The table lists density and formation energy for 8 crystals of space group Immm that contain oxygen, calculated with SevenNet-0 in SevenNet.

| crystal | density (g/cm³) | formation energy (eV/atom) |
|---|---|---|
| ZrNb2O6 | 6.3 | -2.6355 |
| Ba2SrCaO8 | 4.7 | -1.8529 |
| ZrHfSi2O8 | 6.0 | -2.8923 |
| Zr2TiO6 | 5.6 | -3.1377 |
| Hf2TiO6 | 8.9 | -3.2812 |
| TiGe3O8 | 5.4 | -1.9841 |
| Si3SnO8 | 5.0 | -2.2844 |
| ZrTi2O6 | 5.2 | -2.9942 |

Broadly, a crystal with a higher density has a lower formation energy. This does not hold for ZrNb2O6 and Zr2TiO6. Although ZrNb2O6 has the higher density (6.3 g/cm³ against 5.6 g/cm³), its formation energy of -2.6355 eV/atom is higher than the -3.1377 eV/atom of Zr2TiO6.